For 10 films with (001) faces, the work function and density of states near the Fermi level were calculated in SIESTA at the PBEsol level and are listed in the table. All calculations start from structures relaxed with r2SCAN.

| crystal | crystal structure | film | work function (eV) | DOS within 0.2 eV of the Fermi level (states/eV per atom) |
|---|---|---|---|---|
| Ni3Se4(001) | C2/m | 5.3 Å | 5.32 | 0.81 |
| Co2MoB4(001) | Immm | 18.5 Å | 4.92 | 0.35 |
| WP(001) | Pnma | 9.3 Å | 4.77 | 0.58 |
| Pd4Se(001) | P-42_1c | 8.5 Å | 4.72 | 0.79 |
| NiRuMo(001) | C2/m | 12.0 Å | 4.57 | 1.12 |
| SrSnP(001) | P4/nmm | 8.9 Å | 4.51 | 0.49 |
| CoNiB2(001) | P2_1/m | 10.7 Å | 4.34 | 0.51 |
| CuAgSn(001) | I4/mmm | 18.9 Å | 4.34 | 0.32 |
| YGe3(001) | Cmcm | 5.8 Å | 3.90 | 0.58 |
| W3Mo2(001) | C2/m | 10.0 Å | 3.43 | 0.67 |

The work function is largest for Ni3Se4(001) and smallest for W3Mo2(001), with values of 5.32 eV and 3.43 eV. We see no clear link between the work function and the density of states near the Fermi level among these crystals.